The table lists the maximum atomic spin moment and band gap on the k-point mesh of 12 crystals that contain potassium, calculated with r2SCAN in VASP. Before these calculations, the structures were relaxed with PBE+U. Zero stands for any gap under 0.1 eV. The mean atomic mass comes from the formula alone, not from the calculations.

| crystal | max. spin moment of an atom (μB) | mean atomic mass (u) | gap on the k-point mesh (eV) |
|---|---|---|---|
| KZrMnF7 (Cmcm) | 4.64 | 32 | 3.8 |
| KMn2As2O8 (R-3) | 4.18 | 33 | 0.0 |
| Rb2KFe2O4 (Cmcm) | 3.59 | 43 | 0.6 |
| KCr2F7 (Cmmm) | 2.84 | 28 | 2.0 |
| RbKCo2O4 (P-1) | 2.78 | 38 | 0.4 |
| K2Co6O7 (Pnnm) | 2.54 | 36 | 1.1 |
| KNaCoO2 (Cccm) | 2.49 | 31 | 0.9 |
| K3CaNi2F9 (P4/mmm) | 1.78 | 30 | 2.6 |
| KScNiF6 (Imma) | 1.76 | 29 | 3.2 |
| RbKNiF4 (P4/mmm) | 1.74 | 37 | 3.2 |
| KTlNiF6 (Imma) | 1.74 | 46 | 1.1 |
| RbK2V3O8 (P-3m1) | 1.73 | 32 | 0.9 |

The maximum atomic spin moment ranges from 1.73 μB for RbK2V3O8 to 4.64 μB for KZrMnF7. Sorting by the maximum atomic spin moment does not give any clear pattern in the band gap on the k-point mesh.